### Maximum atomic spin moment, defect formation energy and maximum gap near the Fermi level of point defects in crystals that contain yttrium

For 8 point defects in crystals that contain yttrium, the maximum atomic spin moment, defect formation energy and maximum gap near the Fermi level were calculated with PBEsol using Quantum ESPRESSO. The results are collected in the following table.

\begin{tabular}{lrrrrr}
\hline
crystal & crystal structure & defect & max. spin moment of an atom (μB) & defect formation energy (eV) & max. gap near the Fermi level (eV) \\
\hline
Y2Si2O7 & C2/m & Y interstitial, cell of 34 atoms & 0.1 & 3.808 & 3.915 \\
Y2Al3N5 & R-3m & Al vacancy (site 1 of 2), cell of 39 atoms & 0.1 & 8.078 & 0.884 \\
LaYTa2O8 & P2 & Ta interstitial, cell of 25 atoms & 0.2 & 4.362 & 2.344 \\
YInN2 & R-3m & Y vacancy, cell of 27 atoms & 0.3 & 8.599 & 1.586 \\
La5YO9 & R3 & La vacancy (site 3 of 3), cell of 29 atoms & 0.3 & 12.916 & 3.938 \\
LaYNb2O8 & C2 & La-on-Nb antisite (site 1 of 2), cell of 24 atoms & 0.3 & 4.224 & 3.531 \\
YScO3 & C2/m & Sc vacancy, cell of 29 atoms & 0.4 & 11.874 & 2.775 \\
YVO4 & I4\_1/amd & H interstitial, cell of 37 atoms & 0.5 & 0.835 & 2.880 \\
\hline
\end{tabular}

Comparing the columns for maximum atomic spin moment and maximum gap near the Fermi level reveals no consistent trend. The maximum gap near the Fermi level ranges from 0.884 eV for the Al vacancy in Y2Al3N5 to 3.938 eV for the La vacancy in La5YO9. The defects are neutral, and their energies are for atoms exchanged with the pure elements.